Crystals of space group P3m1 that contain selenium: band gaps

For 11 crystals of space group P3m1 that contain selenium, we calculated the band gaps with GLLB-SC in GPAW 26.7.0, and the results are collected in the table below. The crystal structures used here had previously been relaxed with PBEsol. The mean atomic mass is not a calculated quantity but follows directly from the chemical formula.

| crystal | mean atomic mass (u) | band gap (eV) |
|---|---|---|
| Zn3BeSeS3 | 47.5 | 3.4 |
| ZnBeSe2 | 58.1 | 3.6 |
| MgZnTeSe | 74.1 | 2.9 |
| CaZnTeSe | 78.0 | 2.5 |
| Zn4TeSe3 | 78.3 | 1.2 |
| Zn2TeSe | 84.3 | 1.1 |
| Cd4Hg2SeS5 | 90.8 | 1.0 |
| ZnHgSeS | 94.3 | 1.0 |
| Zn2CdTe2Se | 96.2 | 0.7 |
| Cd4TeSe3 | 101.8 | 0.7 |
| Cd2TeSe | 107.8 | 0.8 |

Crystals with a higher mean atomic mass tend to have a smaller band gap. For Cd2TeSe and Zn2CdTe2Se, the trend does not hold: the mean atomic mass is 107.8 u for Cd2TeSe and 96.2 u for Zn2CdTe2Se, whereas the band gap is 0.8 eV and 0.7 eV, respectively, so the band gap of Cd2TeSe is larger.

Although their mean atomic masses are almost equal, 78.0 u for CaZnTeSe and 78.3 u for Zn4TeSe3, the band gaps differ markedly: 2.5 eV against 1.2 eV. The 4 crystals that contain cadmium have a mean band gap of 0.8 eV, compared with 2.2 eV for the rest. Whether each of these crystals can actually be made is not established by such calculations. Some are known only on paper.